The numbers below are calculated, not measured: net spin moment per atom, surface energy and mean nearest-neighbour distance for 8 films that contain nickel, obtained with PBE in GPAW 26.7.0.

\begin{tabular}{lrrrrr}
\hline
crystal & crystal structure & film & net moment per atom (μB) & surface energy (J/m²) & mean nearest-neighbour distance (Å) \\
\hline
Fe2CoNi(110) & P4/mmm & 4.1 Å & 2.061 & 1.91 & 2.385 \\
MnNiGe(11-20) & P6\_3/mmc & 8.2 Å & 1.097 & 1.41 & 2.442 \\
CoNiF4(010) & Cmmm & 13.3 Å & 0.833 & 0.46 & 2.013 \\
FeNi(010) & P4/mmm & 5.4 Å & 1.778 & 2.27 & 2.454 \\
Ni2Cu3(001) & C2/m & 4.0 Å & 0.170 & 2.26 & 2.444 \\
MnGaNi2(100) & I4/mmm & 3.8 Å & 1.143 & 1.73 & 2.447 \\
NiCu(10-10) & R-3m & 3.6 Å & 0.288 & 1.90 & 2.416 \\
Ga2NiSe4(101) & I-42m & 9.8 Å & 0.285 & 0.38 & 2.374 \\
\hline
\end{tabular}

There is a general tendency for the surface energy to be higher when the mean nearest-neighbour distance is larger, but it is a tendency, not a strict rule. For MnNiGe(11-20) and Fe2CoNi(110), the mean nearest-neighbour distance is 2.442 Å and 2.385 Å, and the surface energy is 1.41 J/m² and 1.91 J/m². Here the crystal with the larger mean nearest-neighbour distance has the lower surface energy, against the tendency. MnNiGe(11-20) and Ni2Cu3(001) have nearly the same mean nearest-neighbour distance (2.442 Å and 2.444 Å), but their surface energy differs clearly: 1.41 J/m² against 2.26 J/m².